Listed below are 7 crystals that contain strontium with their net spin moments per atom, calculated in CP2K 2026.2 at the PBE level. The calculations do not determine the mean atomic mass, which the formula gives.

```
crystal                    mean atomic mass (u)  net moment per atom (μB)
Sr3HfMoO7 (I4mm)                             54                     0.000
Sr2ZrVS6 (P-3m1)                             51                     0.079
Sr2RhO4 (I4/mmm)                             49                     0.153
Sr2NbRuO6 (I4/m)                             47                     0.100
Sr2FeO4 (I4/mmm)                             42                     0.505
SrCaCr2O4 (I4/mmm)                           37                     0.800
SrRuO3 (cubic perovskite)                    47                     0.370
```

SrCaCr2O4 shows the largest net spin moment per atom in the table, 0.800 μB. The smallest net spin moment per atom, 0.000 μB, belongs to Sr3HfMoO7. In most cases, a higher mean atomic mass goes with a smaller net spin moment per atom. The tendency does not hold for Sr2RhO4 compared with Sr2NbRuO6. Although the mean atomic mass of Sr2RhO4 is higher, at 49 u against 47 u, its net spin moment per atom of 0.153 μB is larger than the 0.100 μB of Sr2NbRuO6.